## Crystals that contain vanadium compared by density of states near the Fermi level, maximum atomic orbital moment and net spin moment per atom

Calculations with PBEsol+SOC, run in VASP, provide the density of states near the Fermi level, maximum atomic orbital moment and net spin moment per atom of the 9 crystals that contain vanadium in the table below. Before these calculations, the crystal structures were relaxed with r2SCAN. The mean atomic mass in the table follows from the formula rather than from the calculations.

| crystal | DOS within 0.2 eV of the Fermi level (states/eV per atom) | mean atomic mass (u) | max. orbital moment of an atom (μB) | net moment per atom (μB) |
|---|---|---|---|---|
| VPt (CsCl type) | 1.697 | 123.01 | 0.078 | 0.960 |
| V3Cu (Pm-3n) | 1.635 | 54.09 | 0.009 | 0.190 |
| VAu3 (Cu3Au type) | 0.923 | 160.46 | 0.051 | 0.837 |
| HfNbV2N4 (P4/mmm) | 0.737 | 53.66 | 0.015 | 0.259 |
| TiVO4 (I-4m2) | 0.531 | 27.13 | 0.049 | 0.161 |
| VO2 (P4_2/mnm) | 0.516 | 27.65 | 0.024 | 0.332 |
| VCdO3 (I4/mcm) | 0.436 | 42.27 | 0.004 | 0.043 |
| Sr2VO4 (I4/mmm) | 0.323 | 41.45 | 0.025 | 0.115 |
| VPb2O4 (I4/mmm) | 0.311 | 75.62 | 0.009 | 0.138 |

The density of states near the Fermi level and the net spin moment per atom tend to rise together: a higher density of states near the Fermi level usually comes with a larger net spin moment per atom. The tendency does not hold for V3Cu and VO2. Although V3Cu has a higher density of states near the Fermi level (1.635 states/eV per atom against 0.516 states/eV per atom), its net spin moment per atom is smaller than that of VO2 (0.190 μB against 0.332 μB).